Table of elastic constant C44 and Young's modulus for crystals of space group P-43m

Calculated values, PET-OMat-S in UPET 0.3.1: elastic constant C44 and Young's modulus for 11 crystals of space group P-43m, one row per crystal. Unlike the other columns, the mean atomic mass is not computed but read off the formula.

```
crystal     C44 (GPa)  mean atomic mass (u)  Young's modulus (GPa)
Al3BN4          212.2                 18.47                 394.00
Mg3ZnSe4         25.4                 56.77                  49.21
Na2Cd3Te4         6.0                 99.29                  16.94
Ga4SbAs3         44.3                 78.18                  86.67
In4SbAs3         30.7                100.73                  59.03
Co4OsN4          51.0                 53.55                 205.44
Li3VS4            2.7                 25.00                  14.23
Al4SbAs3         46.0                 56.81                  90.02
Y3ZnTlAs4         3.7                 92.91                  17.03
RbK3Na4Se4        0.6                 50.88                   8.56
In4Sb3P          27.2                106.94                  52.82
```

As a rough rule, a higher Young's modulus comes with a higher elastic constant C44 in these crystals. One exception is Y3ZnTlAs4: its Young's modulus is higher than that of Na2Cd3Te4 (17.03 GPa against 16.94 GPa), yet its elastic constant C44 is lower (3.7 GPa against 6.0 GPa). Replacing one element by the next in its group, Al4SbAs3 46.0 GPa, Ga4SbAs3 44.3 GPa, In4SbAs3 30.7 GPa, lowers the elastic constant C44 each time. The elastic constant C44 runs from 0.6 GPa for RbK3Na4Se4 up to 212.2 GPa for Al3BN4.